## Calculated formation energy and volume per atom of crystals of space group Pm

This page collects formation energy and volume per atom for 11 crystals of space group Pm. All values come from PBEsol calculations in VASP 6.6.1.

```
crystal        formation energy (eV/atom)  volume per atom (Å³)
NaScAl4                            0.0107                 19.11
Al5InSb5As                        -0.1356                 29.06
GaAgTeSe                          -0.1790                 22.19
HgSnPb2Te3Se                      -0.2830                 30.93
Cd3Pt3Sn2                         -0.2885                 19.19
Al2CoNi                           -0.3339                 12.02
ZrTaNbMo3C6                       -0.3361                 10.83
AlIn3N4                           -0.3518                 14.10
TaPt7Si8                          -0.6798                 15.05
TiTaNbVO8                         -2.7885                 11.03
Ba2Sc4ZrTiO12                     -3.2824                 12.46
```

Crystals with a higher formation energy mostly have a larger volume per atom as well. The tendency does not hold for NaScAl4 and HgSnPb2Te3Se. With 0.0107 eV/atom against -0.2830 eV/atom, NaScAl4 has the higher formation energy, yet its volume per atom (19.11 Å³) is smaller than that of HgSnPb2Te3Se (30.93 Å³). On average, the volume per atom comes to 12.30 Å³ for the 3 crystals that contain tantalum and to 19.88 Å³ for the rest. At the top of the range for volume per atom stands HgSnPb2Te3Se with 30.93 Å³. At the bottom stands ZrTaNbMo3C6 with 10.83 Å³.